We use the unnamed code with PBE to calculate the defect formation energy and outward shift of the neighbours of 14 zinc vacancies. The table shows the results.

| crystal | crystal structure | defect | defect formation energy (eV) | mean outward shift of neighbours (Å) |
|---|---|---|---|---|
| ZnCd3O4 | P-43m | Zn vacancy, cell of 31 atoms | 5.54 | 0.5 |
| Zn5Cd2O7 | R3m | Zn vacancy (site 2 of 5), cell of 41 atoms | 5.40 | 0.3 |
| MgZn5O6 | Cm | Zn vacancy (site 2 of 5), cell of 35 atoms | 5.38 | 0.3 |
| MgZnO2 | P-4m2 | Zn vacancy, cell of 31 atoms | 5.79 | 0.3 |
| MgZn2O3 | Cmc2_1 | Zn vacancy (site 1 of 2), cell of 23 atoms | 5.64 | 0.2 |
| Mg4Zn3O7 | C2/m | Zn vacancy (site 2 of 2), cell of 55 atoms | 3.91 | 0.1 |
| ZnAlInO4 | R3m | Zn vacancy, cell of 48 atoms | 5.85 | 0.1 |
| V2ZnO6 | C2 | Zn vacancy, cell of 35 atoms | 6.24 | 0.1 |
| Zn3Cd2SeS4 | R3m | Zn vacancy (next to 4 S), cell of 39 atoms | 3.88 | 0.1 |
| Zn2Cd3S5 | Cm | Zn vacancy (site 2 of 2), cell of 29 atoms | 4.16 | 0.0 |
| Zn4Cd4Te7S | Cm | Zn vacancy (site 2 of 4), cell of 31 atoms | 2.05 | 0.0 |
| Mg2ZnCdTe4 | P1 | Zn vacancy (site 1 of 2), cell of 31 atoms | 2.67 | 0.0 |
| ZnCd3Se3S | R3m | Zn vacancy, cell of 31 atoms | 3.53 | 0.0 |
| La2ZnNiSb4 | P-4m2 | Zn vacancy, cell of 31 atoms | 0.07 | -0.2 |

At 6.24 eV, the defect formation energy of the Zn vacancy in V2ZnO6 is the highest defect formation energy in the table. The lowest defect formation energy belongs to the Zn vacancy in La2ZnNiSb4, with 0.07 eV. Most crystals follow one pattern here: the higher the defect formation energy, the larger the outward shift of the neighbours. Compared with the Zn vacancy in MgZn5O6, the Zn vacancy in ZnAlInO4 goes against the trend. It has a higher defect formation energy, 5.85 eV instead of 5.38 eV, and still its outward shift of the neighbours of 0.1 Å is smaller than the 0.3 Å of the Zn vacancy in MgZn5O6. Likewise, the Zn vacancy in V2ZnO6 does not follow the tendency when we compare it with the Zn vacancy in Zn5Cd2O7. Its defect formation energy is higher, 6.24 eV against 5.40 eV, but its outward shift of the neighbours is smaller, 0.1 Å against 0.3 Å. The defect formation energy is almost the same for the Zn vacancy in ZnCd3O4 (5.54 eV) and the Zn vacancy in MgZn2O3 (5.64 eV). Their outward shifts of the neighbours, 0.5 Å and 0.2 Å, are clearly different. The defect energies assume neutral defects and atoms exchanged with the pure elements.